Listed below are the gap between filled and empty levels and maximum atomic spin moment of 10 point defects in crystals that contain oxygen. All values were calculated at the mBJ level, with VASP 6.6.1 used throughout. Prior to these calculations, the structures were relaxed with PBEsol.

```json
[
  {"crystal": "Si2N2O", "crystal structure": "Cmc2_1", "defect": "S-doped, cell of 30 atoms", "gap between filled and empty levels (eV)": 3.008, "max. spin moment of an atom (μB)": 0.28},
  {"crystal": "SnO2", "crystal structure": "P4_2/mnm", "defect": "F interstitial, cell of 25 atoms", "gap between filled and empty levels (eV)": 1.592, "max. spin moment of an atom (μB)": 0.42},
  {"crystal": "BaSrTi2O6", "crystal structure": "I4mm", "defect": "8.33% N", "gap between filled and empty levels (eV)": 1.525, "max. spin moment of an atom (μB)": 0.58},
  {"crystal": "Ga2CdO4", "crystal structure": "spinel", "defect": "12.5% N", "gap between filled and empty levels (eV)": 1.272, "max. spin moment of an atom (μB)": 0.53},
  {"crystal": "MnHO2", "crystal structure": "P2_1/c", "defect": "25% Zn", "gap between filled and empty levels (eV)": 1.110, "max. spin moment of an atom (μB)": 3.59},
  {"crystal": "ZrHf2TiO8", "crystal structure": "Pm", "defect": "12.5% N", "gap between filled and empty levels (eV)": 0.997, "max. spin moment of an atom (μB)": 0.55},
  {"crystal": "SiGe3O8", "crystal structure": "Immm", "defect": "16.7% B", "gap between filled and empty levels (eV)": 0.437, "max. spin moment of an atom (μB)": 0.44},
  {"crystal": "SnSiO4", "crystal structure": "P2_1", "defect": "Cl-doped, cell of 24 atoms", "gap between filled and empty levels (eV)": 0.064, "max. spin moment of an atom (μB)": 0.14},
  {"crystal": "Ag2O", "crystal structure": "P4_2/nnm", "defect": "Pt-doped, −0.8% biaxial strain in the (001) plane, cell of 24 atoms", "gap between filled and empty levels (eV)": 0.000, "max. spin moment of an atom (μB)": 0.51},
  {"crystal": "NaNbO3", "crystal structure": "R3c", "defect": "16.7% N", "gap between filled and empty levels (eV)": 0.000, "max. spin moment of an atom (μB)": 0.79}
]
```

Of all entries, MnHO2 with 25% Zn has the largest maximum atomic spin moment and Cl-doped SnSiO4 the smallest, with 3.59 μB and 0.14 μB respectively. No clear relation between the maximum atomic spin moment and the gap between filled and empty levels is apparent in this table.